Band gap, density and volume per atom of crystals of two elements

We calculate the band gap, density and volume per atom of 10 crystals of two elements with RPBE+D3, using GPAW 26.7.0, and collect the results in the table below. RPBE+D3 usually gives band gaps that are smaller than the measured values.

\begin{tabular}{lrrrr}
\hline
crystal & structure & band gap (eV) & density (g/cm³) & volume per atom (Å³) \\
\hline
CaO & rock salt & 3.8 & 3.27 & 14.23 \\
GaSe & rock salt & 0.0 & 5.89 & 20.97 \\
MgS & rock salt & 3.0 & 2.68 & 17.48 \\
GaP & rock salt & 0.0 & 4.87 & 17.17 \\
BAs & zinc blende & 1.2 & 5.13 & 13.87 \\
SiC & zinc blende & 1.4 & 3.17 & 10.51 \\
SnSe2 & P6\_3mc & 0.5 & 5.66 & 27.06 \\
HgTe & wurtzite & 0.0 & 7.53 & 36.16 \\
GaSb & zinc blende & 0.0 & 5.38 & 29.56 \\
InP & wurtzite & 0.7 & 4.64 & 26.11 \\
\hline
\end{tabular}

The table shows a tendency for density to fall where band gap rises. One departure is seen for SnSe2, whose band gap of 0.5 eV is larger than the 0.0 eV of GaP, while its density of 5.66 g/cm³ is higher than the 4.87 g/cm³ of GaP. For density, the values run between 2.68 g/cm³ for MgS and 7.53 g/cm³ for HgTe.